These are calculated values, not measured ones: Poisson's ratio, mean nearest-neighbour distance and shear modulus for 6 crystals of space group Pmm2 that contain oxygen, computed with rigid-ion Morse using LAMMPS 22 Jul 2025.

| crystal | Poisson's ratio | mean nearest-neighbour distance (Å) | shear modulus (GPa) |
|---|---|---|---|
| BaSrZrSnO6 | 0.257 | 2.221 | 96.5 |
| BaCaZr2O6 | 0.268 | 2.214 | 93.4 |
| Ca2ZrSnO6 | 0.285 | 2.136 | 75.3 |
| Zr4TiSn3O16 | 0.294 | 2.043 | 114.7 |
| Zr4Ti3SnO16 | 0.300 | 2.021 | 112.1 |
| TiSi2Ge4SnO16 | 0.283 | 1.862 | 136.4 |

The Poisson's ratio ranges from 0.257 for BaSrZrSnO6 up to 0.300 for Zr4Ti3SnO16. There is a tendency for the mean nearest-neighbour distance to be smaller where the Poisson's ratio is higher. An exception to this is Zr4TiSn3O16 compared with TiSi2Ge4SnO16. Its Poisson's ratio is higher (0.294 against 0.283), and still its mean nearest-neighbour distance (2.043 Å) is larger than that of TiSi2Ge4SnO16 (1.862 Å). Averaged over the 3 entries that contain titanium, the Poisson's ratio is 0.292. The remaining crystals average 0.270.